**The Young's modulus, elastic constant C12 and minimum optical phonon frequency of crystals that contain oxygen**

Listed below are 7 crystals that contain oxygen together with their Young's modulus, elastic constant C12 and minimum optical phonon frequency, as calculated with SevenNet-l3i5 using SevenNet.

| crystal | Young's modulus (GPa) | C12 (GPa) | min. optical phonon at Γ (cm⁻¹) |
|---|---|---|---|
| TiAlBi2O6 (R3) | 110 | 100.6 | 58 |
| LiTa2AuO6 (R3) | 137 | 69.8 | 49 |
| MgScGa3CdO8 (R3m) | 147 | 112.3 | 111 |
| SrCaFe2O6 (P4/mmm) | 158 | 83.5 | −62 |
| Sr2NbAsO6 (P4/mmm) | 164 | 70.0 | −236 |
| HfZn2SnO6 (R3) | 183 | 133.2 | 67 |
| Sr2ScNbO6 (P4/mmm) | 200 | 77.7 | −177 |

The elastic constant C12 ranges from 69.8 GPa for LiTa2AuO6 to 133.2 GPa for HfZn2SnO6. In general, a higher elastic constant C12 goes with a higher minimum optical phonon frequency, although the trend is not strict. The trend does not hold for Sr2ScNbO6 and LiTa2AuO6. Although the elastic constant C12 of Sr2ScNbO6 is higher, at 77.7 GPa compared with 69.8 GPa, its minimum optical phonon frequency is lower: −177 cm⁻¹ against 49 cm⁻¹. The table reports imaginary frequencies with a negative sign. Where one appears, the structure is unstable in its present form.